The following table gives 10 crystals of space group P2/m together with their net spin moments per atom, as obtained from LDA calculations run in VASP 6.6.1. Before these calculations, the structures had been relaxed with another method, PBEsol. Unlike the other columns, the mean atomic mass needs no calculation of this kind, since it is fixed by the formula.

```
crystal    mean atomic mass (u)  net moment per atom (μB)
MnCrB8                    19.34                      0.04
MnFeB8                    19.73                      0.04
MnMoB8                    23.74                      0.05
MnWB8                     32.53                      0.05
Nb4MnC2S4                 52.62                      0.13
MnFe5                     55.69                      1.80
FeCoNiPd                  69.97                      1.34
CrMoAs4                   74.61                      0.00
Fe9CoPt2                  79.31                      2.16
CrMoSb4                  105.83                      0.00
```

We looked for a connection between net spin moment per atom and mean atomic mass in these data but found none that is clear. The 4 crystals that contain iron have a mean net spin moment per atom of 1.33 μB, while the rest average 0.04 μB.